The table below lists the volume per atom, maximum zone-centre phonon frequency without LO shift, shear modulus and entropy at 298 K of 10 crystals that contain tin. All values were calculated with PET-OMAD-S in UPET.

\begin{tabular}{lrrrrr}
\hline
crystal & structure & volume per atom (Å³) & max. phonon at Γ, no LO shift (cm⁻¹) & shear modulus (GPa) & entropy at 298 K (J/(K·mol of atoms)) \\
\hline
LuAuSn & half-Heusler & 23.6 & 139.26 & 38 & 44 \\
Pt3Sn & Cu3Au type & 16.0 & 171.40 & 61 & 43 \\
CdSnAs2 & I-42d & 28.0 & 222.37 & 25 & 40 \\
ZnSnAs2 & I-42d & 25.1 & 240.07 & 29 & 37 \\
ScCuSn & half-Heusler & 19.4 & 230.70 & 54 & 33 \\
Cu2ZnSnS4 & I-42m & 19.4 & 338.92 & 28 & 32 \\
Ni3Sn & Cu3Au type & 12.4 & 257.73 & 84 & 31 \\
Si3Sn & Fmm2 & 24.5 & 458.64 & 30 & 27 \\
Si5Sn & I-4m2 & 22.1 & 472.37 & 38 & 24 \\
Si7Sn & R3m & 21.6 & 484.75 & 40 & 23 \\
\hline
\end{tabular}

- Looking at the entropy at 298 K column, the largest value is 44 J/(K·mol of atoms) for LuAuSn and the smallest is 23 J/(K·mol of atoms) for Si7Sn.
- Crystals with a higher entropy at 298 K mostly have a lower maximum zone-centre phonon frequency without LO shift, though this is a tendency and not a strict rule.
- The trend does not hold for ZnSnAs2 and ScCuSn. The entropy at 298 K is 37 J/(K·mol of atoms) for ZnSnAs2 and 33 J/(K·mol of atoms) for ScCuSn, while the maximum zone-centre phonon frequency without LO shift is 240.07 cm⁻¹ and 230.70 cm⁻¹ respectively, so the maximum zone-centre phonon frequency without LO shift of ZnSnAs2 is higher.